### Calculated elastic constant C12 and elastic constant C33 of crystals of four elements

The elastic constant C12 and elastic constant C33 shown here for 12 crystals of four elements are calculated values. UPET was used, with PET-OMAD-S as the method.

```
crystal	structure	C12 (GPa)	C33 (GPa)
TaW4CN4	P-6m2	217.4	649.31
TaNb2V2N5	R3m	172.5	410.51
Zn2GeSnO6	R3	156.8	271.55
NbVSiC	R3m	128.7	334.85
HgSnAsN	R3m	79.3	109.53
Ga3InSb3N	R3m	49.8	93.57
Mg2Zn3SeS4	R3m	47.2	112.89
Cu2HgGeTe4	I-42m	45.0	63.50
NaAg2SbS4	I-42m	41.3	36.67
Ga2In3Sb4N	R3m	40.1	102.94
BaSrHgP2	P3m1	38.6	49.15
BaGaSnH	P3m1	24.3	44.00
```

Among the listed crystals, the elastic constant C12 is highest for TaW4CN4, at 217.4 GPa, and lowest for BaGaSnH, at 24.3 GPa. Crystals with a higher elastic constant C33 tend to have a higher elastic constant C12 as well. Ga2In3Sb4N and Cu2HgGeTe4 go against this. Although the elastic constant C33 of Ga2In3Sb4N (102.94 GPa) is higher than that of Cu2HgGeTe4 (63.50 GPa), a lower elastic constant C12 is obtained for Ga2In3Sb4N: 40.1 GPa against 45.0 GPa. Likewise, BaSrHgP2 is found to have a higher elastic constant C33 than NaAg2SbS4 (49.15 GPa and 36.67 GPa, respectively), yet an elastic constant C12 that is lower (38.6 GPa and 41.3 GPa). A mean elastic constant C12 of 38.1 GPa is found for the 3 crystals that contain gallium, compared with 103.0 GPa for the rest.